This table holds calculated entropy at 298 K, maximum zone-centre phonon frequency without LO shift and product of resistivity and mean free path for 10 crystals of two elements. The calculations were done in VASP at the PBEsol level.

```
crystal     structure  entropy at 298 K (J/(K·mol of atoms))  max. phonon at Γ, no LO shift (cm⁻¹)  resistivity × mean free path (×10⁻¹⁶ Ω m²)
ScH2         fluorite                                   9.36                                  1210                                        12.4
Al2Cu            Cmcm                                  31.71                                   350                                         6.2
Ir2P     antifluorite                                  30.12                                   336                                         9.2
AlAg         I4_1/amd                                  37.55                                   268                                         8.5
TaMo3            Cmmm                                  29.93                                   259                                         8.4
NbW         CsCl type                                  31.51                                   237                                         6.6
SrLi        CsCl type                                  41.36                                   235                                        12.5
ScCu        CsCl type                                  37.34                                   194                                         9.6
PtBi        NiAs type                                  48.38                                   172                                         9.7
YTl         CsCl type                                  49.38                                   104                                        20.3
```

Crystals with a higher maximum zone-centre phonon frequency without LO shift mostly have a lower entropy at 298 K. One exception is Al2Cu. Its maximum zone-centre phonon frequency without LO shift is higher than that of TaMo3 (350 cm⁻¹ against 259 cm⁻¹), and still its entropy at 298 K, at 31.71 J/(K·mol of atoms), is higher than that of TaMo3, at 29.93 J/(K·mol of atoms).